The table below lists the minimum direct gap, electron affinity and ionisation energy of 8 films with (100) faces, all calculated with PBEsol in GPAW with local orbitals. Note for beginners: the structures were not relaxed with the same method. That step was done beforehand with r2SCAN.

```
crystal        crystal structure             film  minimum direct gap (eV)  electron affinity (eV)  ionisation energy (eV)
In3As2P(100)               I-4m2            8.5 Å                     1.00                   3.941                   4.937
Sc2GeTe4(100)              I-4m2            5.8 Å                     1.23                   4.213                   5.047
ZrHfS4(100)                I-4m2           10.1 Å                     1.27                   5.287                   6.088
SiGe(100)                   Ama2  5.9 Å, H-capped                     1.47                   3.113                   4.580
Cd3SeS2(100)                Imm2            8.4 Å                     1.57                   4.401                   5.969
Cd2SeS(100)               Pmn2_1            4.2 Å                     2.19                   3.718                   5.903
ScTaO4(100)                I-4m2            5.9 Å                     2.26                   4.328                   6.403
SiO2(100)               I4_1/amd            3.5 Å                     5.42                   2.637                   7.860
```

In most cases, a crystal whose ionisation energy is higher also has a larger minimum direct gap. Compared with SiGe(100), Sc2GeTe4(100) has the higher ionisation energy (5.047 eV against 4.580 eV), yet its minimum direct gap of 1.23 eV is smaller than the 1.47 eV of SiGe(100). The same thing happens with ZrHfS4(100) and Cd2SeS(100). Although ZrHfS4(100) has a higher ionisation energy than Cd2SeS(100) (6.088 eV versus 5.903 eV), its minimum direct gap is smaller (1.27 eV versus 2.19 eV). Of the crystals in the table, SiO2(100) has the largest minimum direct gap, at 5.42 eV, and In3As2P(100) has the smallest, at 1.00 eV.